# Computed density of states near the Fermi level and volume per atom of crystals that contain oxygen

This table covers 12 crystals that contain oxygen. The columns give density of states near the Fermi level and volume per atom, calculated with vdW-DF3-opt2 using Quantum ESPRESSO 7.5.

```
crystal            DOS within 0.2 eV of the Fermi level (states/eV per atom)  volume per atom (Å³)
Y3MgO (Pm-3m)                                                           0.66                22.107
Bi2Sb2O3 (R-3m)                                                         0.16                20.577
CdSn3O4 (Amm2)                                                          0.05                17.372
Sc3InO (Pm-3m)                                                          0.65                17.117
Sc3AlO (Pm-3m)                                                          0.65                16.508
Sr2WO4 (I4/mmm)                                                         0.33                14.117
Ti2Pb2O5 (P4/mmm)                                                       0.34                13.841
CdO (rock salt)                                                         0.26                13.284
Sr2Ti2O5 (P4/mmm)                                                       0.41                12.983
Ca2Ti2O5 (P4/mmm)                                                       0.36                12.065
NbO2 (I4_1/amd)                                                         0.25                11.811
NbO2 (fluorite)                                                         1.21                10.266
```

Of all entries, NbO2 (fluorite) has the highest density of states near the Fermi level (1.21 states/eV per atom). CdSn3O4 has the lowest (0.05 states/eV per atom). Between the volume per atom and the density of states near the Fermi level, this table shows no clear connection. With a volume per atom of 17.372 Å³, CdSn3O4 nearly matches Sc3InO at 17.117 Å³. The density of states near the Fermi level is 0.05 states/eV per atom for CdSn3O4 but 0.65 states/eV per atom for Sc3InO.